# Calculated lattice parameter a and density of crystals with the fcc structure

We report the lattice parameter a and density of 9 crystals with the fcc structure. The values were obtained from r2SCAN calculations in VASP.

| crystal | a (Å) | density (g/cm³) |
|---|---|---|
| Re | 3.893 | 20.95 |
| Pd | 3.908 | 11.84 |
| S | 4.008 | 3.31 |
| Ag | 4.104 | 10.37 |
| Ge | 4.236 | 6.35 |
| Sc | 4.655 | 2.96 |
| Y | 5.113 | 4.44 |
| Na | 5.297 | 1.03 |
| K | 6.755 | 0.85 |

A larger lattice parameter a generally goes with a lower density, although not in every case. The tendency does not hold for Ge and S. Although Ge has a larger lattice parameter a, 4.236 Å compared with 4.008 Å, its density of 6.35 g/cm³ is higher than the 3.31 g/cm³ of S.